Mean nearest-neighbour distance and surface energy of films with (0001) faces: calculated values

Please find below the mean nearest-neighbour distance and surface energy of 16 films with (0001) faces, which I calculated with MACE-MPA-0 in MACE 0.3.16.

```
crystal        crystal structure    film  mean nearest-neighbour distance (Å)  surface energy (J/m²)
Pd2Pt(0001)                P-3m1  20.2 Å                               2.7905                  1.472
MoSn2(0001)               P6_222   7.4 Å                               2.8809                  0.826
Sr3MnN3(0001)             P6_3/m  13.0 Å                               2.1254                  0.532
TiZnO3(0001)                 R-3   4.6 Å                               1.9090                  0.677
In3Ni2(0001)               P-3m1  10.6 Å                               2.6895                  0.896
Li2AuP(0001)            P6_3/mmc   7.7 Å                               2.5423                  0.431
AlGaO3(0001)                 R-3  17.9 Å                               1.8820                  1.010
In2O3(0001)               P3_121   9.8 Å                               2.0997                  1.248
Li5Sn2(0001)                R-3m   6.6 Å                               2.7394                  0.641
MgSnO3(0001)                 R-3   4.8 Å                               1.9564                  0.953
Ti(0001)                     hcp   9.3 Å                               2.7776                  1.865
Ce2O3(0001)                P-3m1  17.8 Å                               2.3729                  0.649
W4Mo(0001)                  R-3m   4.5 Å                               2.5467                  3.725
SiO2(0001)                P3_221   9.1 Å                               1.5990                  2.204
Pt2Si3(0001)            P6_3/mmc   6.1 Å                               2.4285                  1.377
Na3Sb(0001)             P6_3/mmc  18.9 Å                               3.1250                  0.248
```

The surface energy ranges from 0.248 J/m² for Na3Sb(0001) to 3.725 J/m² for W4Mo(0001). The surface energy does not follow the mean nearest-neighbour distance in any clear way here. Li2AuP(0001) and W4Mo(0001) have nearly the same mean nearest-neighbour distance (2.5423 Å and 2.5467 Å) but clearly different values of surface energy (0.431 J/m² and 3.725 J/m²).